**Calculated density of states near the Fermi level and work function for sheets that contain sulfur**

Each row is one of 9 sheets that contain sulfur. The columns give the density of states near the Fermi level and work function. These are calculated values (LDA, GPAW 26.7.0). Before these calculations, the structures were relaxed with a different method, PBE+D3(BJ).

| crystal | form | DOS within 0.2 eV of the Fermi level (states/eV per atom) | work function (eV) |
|---|---|---|---|
| ReMo2S6 | single layer | 0.492 | 4.523 |
| ReWS4 | single layer | 0.493 | 4.584 |
| Cr2SeS2 | parallel, S over Cr | 0.810 | 5.225 |
| Ta2SiS2 | parallel, S over Si | 0.364 | 5.354 |
| Ta2PdS6 | single layer | 0.157 | 5.830 |
| NbW2S6 | single layer | 0.356 | 6.059 |
| VSnS4 | 2 layers | 0.459 | 6.168 |
| MoSnS4 | 2 layers | 0.380 | 6.193 |
| NbS2 | 4 layers | 0.845 | 6.364 |

The density of states near the Fermi level spans from 0.157 states/eV per atom for Ta2PdS6 to 0.845 states/eV per atom for NbS2. The work function does not tell you much about the density of states near the Fermi level here. We see no clear trend.